## Exercise: mean nearest-neighbour distance and density of crystals that contain germanium

The mean nearest-neighbour distance and density of 14 crystals that contain germanium are given below. These values come from calculations with SOGGA11 in VASP. The calculations do not produce the mean atomic mass. That value is fixed by the composition of each crystal.

```
crystal              mean atomic mass (u)  mean nearest-neighbour distance (Å)  density (g/cm³)
GeSn (zinc blende)                   95.7                               2.6516             5.53
SiGe4Sn3 (P-43m)                     84.3                               2.5097             5.27
GeSe2 (rutile)                       76.9                               2.5084             5.31
SiGe2Sn (P-4m2)                      73.0                               2.4777             4.92
ZnGeAs2 (I-42d)                      72.0                               2.4437             5.27
CoGe2 (fluorite)                     68.1                               2.4692             7.31
Si3Ge4Sn (P-43m)                     61.7                               2.4391             4.48
ZnCu2GeSe2S2 (Fmm2)                  60.9                               2.3215             4.96
Co2SiGe3 (Pn-3m)                     60.6                               2.4409             6.75
Cu2GeSnP4 (I-4)                      55.3                               2.3176             4.57
SiGe (zinc blende)                   50.4                               2.3976             3.94
V2GeC (P6_3/mmc)                     46.6                               2.2166             6.23
Si2Ge (I4_1/amd)                     42.9                               2.3652             3.44
GeO2 (rutile)                        34.9                               1.8795             6.08
```

Sorting by the density does not put the mean atomic mass in any clear order. The two quantities appear unrelated here. Of all the crystals, CoGe2 has the highest density, with 7.31 g/cm³. At the other end stands Si2Ge, with 3.44 g/cm³.